Calculated band gap, effective electron mass and effective hole mass for crystals that contain sulfur

In this experiment 6 crystals that contain sulfur were calculated with PBEsol in Quantum ESPRESSO, and their band gap, effective electron mass and effective hole mass are set out below. No relaxation was performed at this stage. The structures had already been relaxed with PBE.

```
crystal            band gap (eV)  electron mass (mₑ)  hole mass (mₑ)
AlInS3 (P6_3/mmc)           0.85               0.125            0.73
MgZn5Cd2S8 (P3m1)           1.47               0.159            0.53
Zn2CdTeS2 (Imm2)            0.39               0.089            0.51
Zn4CdS5 (R3m)               1.36               0.149            0.49
Zn4CdS5 (I-4m2)             1.54               0.148            0.34
Pb2SeS (Fd-3m)              0.35               0.125            0.13
```

Of the crystals in the table, Zn4CdS5 (I-4m2) has the largest band gap, at 1.54 eV, and Pb2SeS the smallest, at 0.35 eV. On the whole, the effective electron mass is larger where the band gap is larger. An exception is Zn2CdTeS2: its band gap is larger than that of Pb2SeS (0.39 eV against 0.35 eV), yet its effective electron mass is smaller (0.089 mₑ against 0.125 mₑ).